Results on band gap and mean nearest-neighbour distance for crystals of space group R-3 that contain sulfur

For 13 crystals of space group R-3 that contain sulfur, band gap and mean nearest-neighbour distance were calculated with the unnamed code at the r2SCAN level, and the results are collected below. Only the mean atomic mass does not come from the calculations, since it follows directly from the formula.

| crystal | mean atomic mass (u) | band gap (eV) | mean nearest-neighbour distance (Å) |
|---|---|---|---|
| Al2S3 | 30.03 | 2.71 | 2.383 |
| AlGaS3 | 38.58 | 2.03 | 2.376 |
| TeSO6 | 31.96 | 1.96 | 1.696 |
| ZnGeS3 | 46.84 | 1.32 | 2.288 |
| Bi2S3 | 102.83 | 1.25 | 2.785 |
| MgGeS3 | 38.62 | 1.23 | 2.417 |
| In2S3 | 65.16 | 1.00 | 2.588 |
| Ga2S3 | 47.13 | 0.85 | 2.418 |
| Cr2S3 | 40.03 | 0.81 | 2.391 |
| Mo6SbS8 | 63.60 | 0.00 | 2.428 |
| NbAgS3 | 59.39 | 0.00 | 2.386 |
| InMo6S8 | 63.13 | 0.00 | 2.420 |
| BaMo6S8 | 64.63 | 0.00 | 2.456 |

For mean nearest-neighbour distance, the range runs from 1.696 Å for TeSO6 up to 2.785 Å for Bi2S3. As a rule, a higher mean atomic mass goes along with a larger mean nearest-neighbour distance in this table. For ZnGeS3 and Al2S3, things go the other way: ZnGeS3 leads in mean atomic mass with 46.84 u against 30.03 u, but its mean nearest-neighbour distance is smaller, at 2.288 Å compared with 2.383 Å. Along Al2S3 2.383 Å, Ga2S3 2.418 Å, In2S3 2.588 Å, one element is replaced by the next one down its group, and the mean nearest-neighbour distance goes up at each step.